This brief covers 12 crystals of space group P4/mmm. Their c-axis product of resistivity and mean free path and Fermi velocity, as listed in the table, were calculated with r2SCAN in the unnamed plane-wave code. All calculations start from geometries previously relaxed with PBEsol.

| crystal | c-axis product of resistivity and mean free path (×10⁻¹⁶ Ω m²) | mean Fermi velocity (×10⁵ m/s) |
|---|---|---|
| Al2CuRh | 7.654 | 7.431 |
| TaNbRu2 | 7.688 | 4.345 |
| TiTaRu2 | 8.702 | 3.580 |
| CuAu | 8.778 | 11.755 |
| In2CuRh | 9.025 | 6.053 |
| Al2CuPt | 9.159 | 10.713 |
| CoNiSi2 | 11.175 | 4.143 |
| TiNbRu2 | 13.582 | 3.729 |
| Al2CuIr | 14.188 | 7.290 |
| TiTaIr2 | 16.605 | 4.589 |
| CoRuSi2 | 30.907 | 4.058 |
| NbAlRu2 | 36.550 | 4.791 |

Comparing c-axis product of resistivity and mean free path with Fermi velocity across the table reveals no clear trend. Although their c-axis product of resistivity and mean free path is almost equal, at 9.025 ×10⁻¹⁶ Ω m² for In2CuRh and 9.159 ×10⁻¹⁶ Ω m² for Al2CuPt, the two differ markedly in Fermi velocity: 6.053 ×10⁵ m/s against 10.713 ×10⁵ m/s.